### Calculated effective hole mass and minimum direct gap of crystals that contain indium

For this exercise I calculated the effective hole mass and minimum direct gap of 16 crystals that contain indium with r2SCAN, running GPAW, and collected the results in the table below. I took crystal structures that had already been relaxed with PBEsol.

```
crystal            hole mass (mₑ)  minimum direct gap (eV)
AlInO3 (P6_3/mmc)           1.488                      3.3
ScInN2 (P-4m2)              1.094                      2.3
InPS4 (I-4)                 0.812                      2.9
Ga4InBN6 (P3m1)             0.645                      1.2
InHF2 (P4/mmm)              0.598                      3.1
Y3Sc2InN6 (P2/m)            0.524                      1.0
Ga5In3N8 (Pm)               0.346                      1.2
Al2InP3 (I-4m2)             0.314                      2.1
Ga3In2N5 (C2)               0.290                      1.1
Ga2InP3 (Cm)                0.288                      1.5
Ga5InP6 (Pmm2)              0.271                      1.8
Ga5In3P8 (Pm)               0.265                      1.5
GaInBP3 (P3m1)              0.240                      0.4
In2HgTe4 (I-4)              0.182                      1.0
AlGa2InSb4 (Pm)             0.099                      0.7
In3As2P (I-4m2)             0.077                      0.4
```

On the whole, effective hole mass rises with minimum direct gap in this table, though not in every case. Compare Ga5InP6 with Y3Sc2InN6: with minimum direct gap values of 1.8 eV and 1.0 eV, the minimum direct gap of Ga5InP6 is larger. Its effective hole mass, however, is smaller, at 0.271 mₑ against 0.524 mₑ. I split the table into the 8 crystals that contain gallium and the remaining ones. Their mean minimum direct gaps are 1.2 eV and 2.0 eV.